### Maximum atomic spin moments across crystals of three elements

This table covers 14 crystals of three elements. Their maximum atomic spin moments were calculated in GPAW at the r2SCAN level. All crystal structures used here come from an earlier relaxation with PBE+D3(BJ). Mean atomic mass is set by the formula alone and is not a calculated quantity.

| crystal | structure | mean atomic mass (u) | max. spin moment of an atom (μB) |
|---|---|---|---|
| TaReSe4 | P-6m2 | 113.84 | 0.5 |
| Re2TeS3 | P3m1 | 99.37 | 0.6 |
| ReTeSe | P-6m2 | 130.93 | 0.8 |
| VW3S8 | P-6m2 | 71.58 | 0.9 |
| V2SeS3 | P3m1 | 46.17 | 0.9 |
| V2SeS3 | P-6m2 | 46.17 | 0.9 |
| VTeSe | P-3m1 | 85.84 | 1.1 |
| NbVSe4 | P-6m2 | 76.62 | 1.1 |
| VAsBr | P3m1 | 68.59 | 1.1 |
| VBiS4 | P-6m2 | 64.69 | 1.2 |
| VSbTe4 | P-6m2 | 113.85 | 1.3 |
| NiICl | R3m | 73.68 | 1.5 |
| VInTe4 | P2/m | 112.69 | 1.6 |
| CrSiTe3 | R-3 | 92.58 | 3.0 |

Comparing mean atomic mass with maximum atomic spin moment across the table reveals no clear pattern. TaReSe4 and VInTe4 have nearly the same mean atomic mass (113.84 u and 112.69 u) but clearly different maximum atomic spin moments (0.5 μB and 1.6 μB). Of all entries, CrSiTe3 has the largest maximum atomic spin moment, at 3.0 μB, and TaReSe4 the smallest, at 0.5 μB.